# Calculated maximum atomic spin moment and gap between filled and empty levels for a set of point defects in crystals that contain titanium

The following table presents the maximum atomic spin moment and gap between filled and empty levels of 12 point defects in crystals that contain titanium, as calculated with LDA+U using SIESTA. Structural relaxation preceded these calculations and was performed with PBEsol.

| crystal | crystal structure | defect | max. spin moment of an atom (μB) | gap between filled and empty levels (eV) |
|---|---|---|---|---|
| TiO2 | P4_2/mnm | V-doped, cell of 24 atoms | 0.959 | 1.620 |
| TiSnO4 | Pmn2_1 | Sn vacancy, cell of 23 atoms | 0.672 | 0.000 |
| TiMnO3 | R3c | Ni-doped, cell of 40 atoms | 4.467 | 1.583 |
| Ba2ZrTiO6 | Fm-3m | V-doped, cell of 40 atoms | 0.906 | 1.115 |
| BaSrTiO4 | I4mm | Ba vacancy, cell of 34 atoms | 0.176 | 0.000 |
| Ti4Bi2O11 | C2/m | V-doped, cell of 34 atoms | 0.951 | 1.599 |
| BaTiO3 | Pmm2 | N-doped, +0.8% biaxial strain in the (100) plane, cell of 40 atoms | 0.672 | 0.132 |
| SrTiO3 | I4/mcm | 16.7% Br | 0.475 | 0.000 |
| Li2TiGeO5 | P4/nmm | Bi-doped, cell of 36 atoms | 0.176 | 0.297 |
| Li2TiSiO5 | P4/nmm | Bi-doped, cell of 36 atoms | 0.200 | 0.000 |
| Hf2TiO6 | C222 | 25% Ag | 0.238 | 0.000 |
| ZrTi3O8 | P2 | P-doped, cell of 24 atoms | 0.462 | 0.168 |

A larger maximum atomic spin moment is, for the most part, accompanied by a larger gap between filled and empty levels. The Sn vacancy in TiSnO4 and Bi-doped Li2TiGeO5 do not follow the tendency. The maximum atomic spin moment is 0.672 μB for the Sn vacancy in TiSnO4 and 0.176 μB for Bi-doped Li2TiGeO5, so larger for the Sn vacancy in TiSnO4, while the gap between filled and empty levels of the Sn vacancy in TiSnO4 (0.000 eV) is smaller than that of Bi-doped Li2TiGeO5 (0.297 eV).